## Computed mean nearest-neighbour distance and surface energy of films with (001) faces that contain tellurium

Below are the mean nearest-neighbour distance and surface energy of 9 films with (001) faces that contain tellurium, all calculated with PET-OMAD-S in UPET 0.3.1.

```
crystal           crystal structure    film  mean nearest-neighbour distance (Å)  surface energy (J/m²)
Ta4InTe4Se4(001)              F-43m  11.0 Å                                2.602                   0.32
LiScTe4(001)                 P2_1/c   3.5 Å                                2.652                   0.37
GeTe(001)                 rock salt   8.5 Å                                2.769                   0.30
SnTe2(001)                     Pa-3   7.5 Å                                2.821                   0.08
Hf5Te4(001)                    I4/m   3.8 Å                                2.831                   1.26
ZrTe(001)                      Pnma   3.5 Å                                2.891                   1.11
Te(001)                       Pm-3m  19.2 Å                                3.027                   0.10
LaTe(001)                 rock salt  16.0 Å                                3.140                   0.34
Cs2Te(001)                     Pnma  11.4 Å                                3.648                   0.16
```

No clear link shows up between the mean nearest-neighbour distance and the surface energy in this set.